13 crystals that contain sulfur were calculated with PET-MAD-S 1.6 in UPET. The table gives their Poisson's ratio, bulk modulus, elastic constant C44 and longitudinal speed of sound.

```
crystal    structure  Poisson's ratio  bulk modulus (GPa)  C44 (GPa)  longitudinal speed of sound (km/s)
BaWS4         I4_1/a             0.37               33.27         12                                 3.3
Mg3Hg2S5       I-4m2             0.36               56.67         27                                 4.3
Cu2AgSbS4      I-42m             0.35               68.36         30                                 4.5
AlInS3           R32             0.31               91.66         37                                 6.0
Zn4TeS3         P3m1             0.30               65.81         26                                 4.8
K3SI              R3             0.29               12.52         10                                 3.1
SnPbTeS       P4/mmm             0.29               46.24         11                                 3.4
Ba2MgWS6       Fm-3m             0.28               66.49         31                                 4.8
Sn3SeS2        P-3m1             0.28               53.37         41                                 4.1
GeSnTeS       P4/mmm             0.26               51.79         18                                 4.1
Rb2SI3Br3        R3m             0.26               12.38          6                                 2.3
NaBiSeS          R3m             0.24               39.15         25                                 3.6
In2TeS2       I4_1md             0.24               18.95         13                                 2.8
```

Where the longitudinal speed of sound is higher, the bulk modulus is usually higher too. Zn4TeS3 and Cu2AgSbS4 go against this: Zn4TeS3 has the higher longitudinal speed of sound (4.8 km/s against 4.5 km/s), yet its bulk modulus is lower, 65.81 GPa against 68.36 GPa. Of all entries, AlInS3 reaches the highest bulk modulus (91.66 GPa), while Rb2SI3Br3 has the lowest (12.38 GPa). Whether every crystal here can actually be made is not settled by these calculations, and some are known only on paper.